Here we collect ionisation energy, electron affinity and minimum direct gap of 7 films with (100) faces, each value calculated with BLYP using SIESTA 5.4.2. We take structures that were relaxed beforehand with PBE, not with the method of these calculations.

| crystal | crystal structure | film | ionisation energy (eV) | electron affinity (eV) | minimum direct gap (eV) |
|---|---|---|---|---|---|
| TiSiO4(100) | Cmmm | 9.4 Å | 7.19 | 6.57 | 0.618 |
| Ga3SbAs2(100) | I-4m2 | 6.3 Å | 4.37 | 4.11 | 0.475 |
| ScSnSe2I(100) | I-4m2 | 9.0 Å | 5.31 | 3.95 | 1.360 |
| As2Te3(100) | C2/m | 20.9 Å | 4.42 | 3.85 | 0.711 |
| Ga5Sb2As2P(100) | Imm2 | 8.3 Å | 4.45 | 3.48 | 1.079 |
| Ga2InAsP2(100) | Imm2 | 8.1 Å | 4.74 | 3.40 | 1.423 |
| Al2O3(100) | C2/m | 11.6 Å | 6.77 | 2.27 | 4.606 |

TiSiO4(100) has the largest electron affinity in the table, at 6.57 eV, and Al2O3(100) the smallest, at 2.27 eV. We see a general tendency for a larger electron affinity to go with a smaller minimum direct gap. TiSiO4(100) and Ga3SbAs2(100) do not fit the tendency. With the larger electron affinity (6.57 eV against 4.11 eV), TiSiO4(100) still has the larger minimum direct gap (0.618 eV against 0.475 eV).